### Volume per atom, Young's modulus and bulk modulus for a set of crystals of space group P1

The table lists the volume per atom, Young's modulus and bulk modulus of 14 crystals of space group P1, calculated with PET-OMat-S in UPET. The calculations say nothing about whether each of these crystals can be made. Several exist only on paper.

```
crystal	volume per atom (Å³)	Young's modulus (GPa)	bulk modulus (GPa)
Mg3ZnSi4N8	10.8	269	171.35
HfSi4GeN8	10.9	226	176.18
Co6PtRh4Ir	12.9	237	157.31
MgW2P2O10	13.1	113	81.45
Al8AgAu4Pt3	17.0	100	110.39
Li6Sb2SeS5	21.2	41	19.57
ScAl6Ga3In2P12	22.2	94	73.03
Al7SbAs3P3	23.1	101	69.86
MgAg2HgAs2S6	23.1	36	27.34
Zn2CdHgS4	23.2	63	58.68
CdAg2HgAs2S6	23.6	34	26.66
GaIn5As2P4	26.4	79	56.48
PtPb3P2	26.5	43	50.14
CsRbSn4Br5Cl5	35.2	10	6.15
```

The highest Young's modulus in the table belongs to Mg3ZnSi4N8, at 269 GPa, and the lowest Young's modulus to CsRbSn4Br5Cl5, at 10 GPa. There is a tendency for the bulk modulus to be higher where the Young's modulus is higher. Mg3ZnSi4N8 and HfSi4GeN8 run against this tendency. Mg3ZnSi4N8 has the higher Young's modulus of the two (269 GPa against 226 GPa), yet its bulk modulus is lower (171.35 GPa against 176.18 GPa). Separating the 4 crystals that contain sulfur from the rest gives mean Young's modulus values of 44 GPa and 127 GPa, respectively.